The maximum shift of a host atom, outward shift of the neighbours and gap between filled and empty levels shown in the table for 11 sulfur vacancies in crystals that contain sulfur are not measured but computed, using GFN1-xTB as implemented in tblite 0.8.0.

```
crystal	crystal structure	defect	max. shift of a host atom (Å)	mean outward shift of neighbours (Å)	gap between filled and empty levels (eV)
WMoS4	P-3m1	S vacancy (site 3 of 4), cell of 47 atoms	0.14	-0.1	0.11
WMoSe3S	P3m1	S vacancy, cell of 23 atoms	0.07	-0.1	0.11
W4Se3S5	Pm	S vacancy (site 2 of 5), cell of 23 atoms	0.08	-0.1	0.21
W3Se2S4	P3m1	S vacancy (site 1 of 4), cell of 35 atoms	0.07	-0.1	0.28
WMoSe2S2	P-6m2	S vacancy, −1.5% biaxial strain in the (0001) plane, cell of 23 atoms	0.08	-0.1	0.29
WSeS	Pm	S vacancy (site 4 of 4), cell of 23 atoms	0.08	-0.1	0.29
W2Mo2Se5S3	Pm	S vacancy (site 1 of 3), cell of 23 atoms	0.20	-0.1	0.49
W3MoSe5S3	P3m1	S vacancy (site 2 of 3), cell of 35 atoms	0.14	-0.1	0.52
WMo3Se5S3	P3m1	S vacancy (site 3 of 3), cell of 35 atoms	0.19	-0.2	0.52
WMoSeS3	P3m1	S vacancy (site 2 of 3), cell of 23 atoms	0.15	-0.1	0.57
Pt4SeS7	–	S vacancy (site 3 of 3), sheet, cell of 35 atoms	0.21	-0.2	0.83
```

On the whole, the gap between filled and empty levels and the maximum shift of a host atom rise together: where the gap between filled and empty levels is larger, the maximum shift of a host atom is mostly larger too, with some exceptions. Compare the S vacancy in W3Se2S4 with the S vacancy in WMoS4: the S vacancy in W3Se2S4 has the larger gap between filled and empty levels, 0.28 eV against 0.11 eV, while its maximum shift of a host atom of 0.07 Å is smaller than the 0.14 Å of the S vacancy in WMoS4. The S vacancy in WMoSeS3 and the S vacancy in W2Mo2Se5S3 also do not follow the pattern, since the S vacancy in WMoSeS3 has the larger gap between filled and empty levels of the two, 0.57 eV to 0.49 eV, while its maximum shift of a host atom of 0.15 Å is smaller than the 0.20 Å of the S vacancy in W2Mo2Se5S3.